## Crystals that contain manganese compared by net spin moments per atom

The values below are calculated with BLYP in SIESTA and cover the net spin moments per atom of 10 crystals that contain manganese. The calculations start from structures relaxed with PBEsol. The mean atomic mass follows from the formula alone and is not a result of the calculations.

```
crystal        structure  net moment per atom (μB)  mean atomic mass (u)
MnCoS           P4_2/mmc                      1.53                    49
MnCoS       half-Heusler                      1.33                    49
MnCoS             P4/nmm                      1.31                    49
MnCoSi              Pnma                      1.07                    47
Na2MnCl4            Pbam                      0.71                    35
NbMnCo3Cu3         P-4m2                      0.63                    64
MnTe2               Pa-3                      0.36                   103
MnFeNiPt            Pmmm                      0.00                    91
MnCuSb             I-4m2                      0.00                    80
MnPt              P4/mmm                      0.00                   125
```

The 3 crystals that contain sulfur have a mean net spin moment per atom of 1.39 μB, and the others one of 0.40 μB. Crystals with a higher mean atomic mass tend to have a smaller net spin moment per atom, although the trend is not strict. Compared with Na2MnCl4, MnCoS (P4_2/mmc) has a higher mean atomic mass (49 u against 35 u) but a larger net spin moment per atom (1.53 μB against 0.71 μB), contrary to the trend.